**Mean nearest-neighbour distance, density of states near the Fermi level and density across crystals of space group I4/mmm**

This table covers 11 crystals of space group I4/mmm. It shows mean nearest-neighbour distance, density of states near the Fermi level and density. These were computed with LDA, using SIESTA.

| crystal | mean nearest-neighbour distance (Å) | DOS within 0.2 eV of the Fermi level (states/eV per atom) | density (g/cm³) |
|---|---|---|---|
| ZnBi2 | 3.0016 | 0.54 | 10.6 |
| PdBi2 | 2.9468 | 0.39 | 12.1 |
| Na5Cd2As3 | 2.8703 | 0.06 | 4.2 |
| WMo2 | 2.7056 | 0.56 | 13.6 |
| YPd2Si2 | 2.5069 | 0.48 | 7.3 |
| SrCo2Ge2 | 2.4738 | 0.47 | 7.1 |
| YCo2Ge2 | 2.4392 | 0.67 | 7.8 |
| TlCo2S2 | 2.3809 | 0.80 | 7.8 |
| Ba2NbO4 | 2.1990 | 0.36 | 6.6 |
| Mo4N3 | 2.1032 | 0.88 | 9.5 |
| Hf2Ti3C2N3 | 2.1030 | 0.35 | 9.1 |

Knowing the density of a crystal here does not help to guess its mean nearest-neighbour distance. ZnBi2 has the largest mean nearest-neighbour distance, at 3.0016 Å. Hf2Ti3C2N3 has the smallest, at 2.1030 Å.